## A table of change in volume per atom, substitution energy and distance to the site's neighbours for aluminium-doped crystals

Here are 12 aluminium-doped crystals, each with its change in volume per atom, substitution energy and distance to the site's neighbours as calculated with PET-MAD-S 1.6 in UPET.

```
crystal    crystal structure                                                                 defect  change in volume (%)  substitution energy (eV)  mean distance to neighbours (Å)
Cd                       hcp                                             Al-doped, cell of 36 atoms                -0.726                     0.565                            3.114
Ir5Sn7                  I4mm                                             Al-doped, cell of 36 atoms                -0.816                    -0.615                            2.943
CdPbTeS                  R3m                                             Al-doped, cell of 28 atoms                 1.367                    -0.168                            2.786
CdTe                      C2  Al-doped, −1.5% biaxial strain in the (10-10) plane, cell of 24 atoms                -1.236                     0.447                            2.697
SiSn2                   Imma                                             Al-doped, cell of 30 atoms                -1.308                     0.116                            2.649
SrAuSi3                 I4mm                                             Al-doped, cell of 25 atoms                 0.847                    -0.192                            2.627
Zn5Te3Se2                R3m                                             Al-doped, cell of 30 atoms                 0.529                     0.232                            2.622
Si3Sn2                  R-3m                                             Al-doped, cell of 30 atoms                -1.561                    -0.233                            2.560
Si7C                     R3m                                             Al-doped, cell of 32 atoms                 4.857                    -0.991                            2.370
GaCuHg2S4                I-4                                             Al-doped, cell of 32 atoms                -1.604                    -1.814                            2.318
CdSnO3                   R-3                                             Al-doped, cell of 40 atoms                -2.934                    -3.176                            2.048
Si4GeC3                 Pmm2                                             Al-doped, cell of 32 atoms                 0.252                    -0.920                            2.002
```

The substitution energy mostly goes up with the distance to the site's neighbours. Al-doped Ir5Sn7 and Al-doped Zn5Te3Se2 go against this. Al-doped Ir5Sn7 has the larger distance to the site's neighbours (2.943 Å against 2.622 Å), yet its substitution energy is lower (-0.615 eV against 0.232 eV). Crystals that contain tellurium (3 of them) average 0.170 eV in substitution energy, against -0.807 eV for the remainder. The defects are neutral. Their energies are for atoms exchanged with the pure elements.